**Mean nearest-neighbour distance, band gap, surface energy and ionisation energy of films with (010) faces**

Here we turn to 7 films with (010) faces, whose mean nearest-neighbour distance, band gap, surface energy and ionisation energy were calculated with PBEsol. All calculations were made in the unnamed code, and the table below sets out the results.

| crystal | crystal structure | film | mean nearest-neighbour distance (Å) | band gap (eV) | surface energy (J/m²) | ionisation energy (eV) |
|---|---|---|---|---|---|---|
| Ta2O5(010) | Pmmn | 6.5 Å | 1.92 | 1.926 | 0.8 | 5.648 |
| NbGaO4(010) | Cmmm | 10.0 Å | 1.95 | 1.692 | 0.4 | 7.238 |
| InAgS2(010) | Pna2_1 | 8.2 Å | 2.43 | 1.247 | 0.4 | 5.862 |
| Nb2O5(010) | Pmmn | 12.9 Å | 1.86 | 1.239 | 0.7 | 5.817 |
| Bi2Se3(010) | Pnma | 8.2 Å | 2.71 | 1.227 | 0.3 | 5.500 |
| GaIn2AsP2(010) | Cc | 18.5 Å | 2.43 | 0.928 | 0.7 | 5.111 |
| SrAgBiSe3(010) | P2_1/m | 6.3 Å | 2.71 | 0.913 | 0.6 | 4.747 |

The band gap tends to follow the ionisation energy. Crystals whose ionisation energy is higher mostly show a larger band gap, though not in every case. Exceptions exist, and InAgS2(010) and Ta2O5(010) provide one. Although InAgS2(010) has the higher ionisation energy of the two, 5.862 eV against 5.648 eV, its band gap of 1.247 eV is smaller than that of Ta2O5(010), 1.926 eV. Among the 3 crystals that contain oxygen, the mean band gap is 1.619 eV. The remaining crystals have a mean of 1.079 eV.